For 16 point defects in crystals that contain zinc, we calculated the distance to the site's neighbours and change in volume per atom with PBE, using VASP 6.6.1. The results are given below.

| crystal | crystal structure | defect | mean distance to neighbours (Å) | change in volume (%) |
|---|---|---|---|---|
| Cu2ZnSnSe4 | I-4 | Pb-doped, cell of 32 atoms | 2.9034 | 4.94 |
| MgZn2O3 | Cm | Al-doped, cell of 36 atoms | 1.8134 | -0.09 |
| ZnCdTeSe | P3m1 | 12.5% Sb | 2.7375 | -0.38 |
| Na2ZnSe2 | Ibam | 12.5% N | 1.9918 | -4.30 |
| ZnS | P6_3mc | 4.17% Sb | 2.5762 | 1.74 |
| Zn4Te3Se | R3m | Bi-doped, cell of 32 atoms | 2.6940 | 0.38 |
| Zn2HgSeS2 | P3m1 | 25% Al | 2.4404 | -0.84 |
| MgZn3O4 | Pm-3m | In-doped, cell of 32 atoms | 2.2115 | 3.62 |
| Zn5CdO6 | P3m1 | 6.67% In | 2.1172 | 2.19 |
| Mg2ZnCdO4 | P4mm | Au-doped, cell of 32 atoms | 2.3547 | 3.47 |
| ZnTe | zinc blende | Li-doped, cell of 32 atoms | 2.6962 | -0.18 |
| Y4MgZnSe8 | F-43m | Sb-doped, cell of 28 atoms | 2.9865 | 1.31 |
| Zn5Cd2Te6S | R3m | 20% Ga | 2.6501 | 1.86 |
| ZnGeAsP | R3m | 14.3% Al | 2.4282 | 0.58 |
| ZnPt6Sn | P4/mmm | Ga-doped, cell of 32 atoms | 2.8069 | 0.09 |
| ZnSiN2 | P3m1 | In-doped, cell of 36 atoms | 2.1061 | 2.72 |

The change in volume per atom and the distance to the site's neighbours show no clear relation in this set. For the 4 crystals that contain oxygen, the mean distance to the site's neighbours is 2.1242 Å. The remaining crystals average 2.5848 Å.